Calculated band gap and effective electron mass for crystals that contain gallium

We start from a table of 7 crystals that contain gallium. The columns give the band gap and effective electron mass, which were obtained from LDA calculations run in VASP. Keep in mind that the geometries come from an earlier relaxation with r2SCAN. The mean atomic mass needs no calculation of the electronic structure. The formula is enough to give it.

```
crystal            band gap (eV)  mean atomic mass (u)  electron mass (mₑ)
Al4GaInN6 (Cm)               2.3                    31               0.265
AlGaCu2O4 (Imm2)             1.5                    36               0.563
ScGaCu2O4 (Imm2)             1.4                    38               0.607
Sc3Ga2InN6 (P3m1)            1.0                    39               0.443
AlGa3In2N6 (P31m)            1.3                    46               0.146
YGaIn2N4 (Pm)                0.6                    56               0.117
Al4GaInAs6 (C222)            1.1                    62               0.074
```

Here the two properties run against each other: where the mean atomic mass is higher, the effective electron mass is usually smaller. An exception appears with ScGaCu2O4 and Al4GaInN6. Although ScGaCu2O4 has the higher mean atomic mass (38 u against 31 u), its effective electron mass of 0.607 mₑ is larger than the 0.265 mₑ of Al4GaInN6. The largest effective electron mass in the table belongs to ScGaCu2O4 (0.607 mₑ). The smallest belongs to Al4GaInAs6 (0.074 mₑ).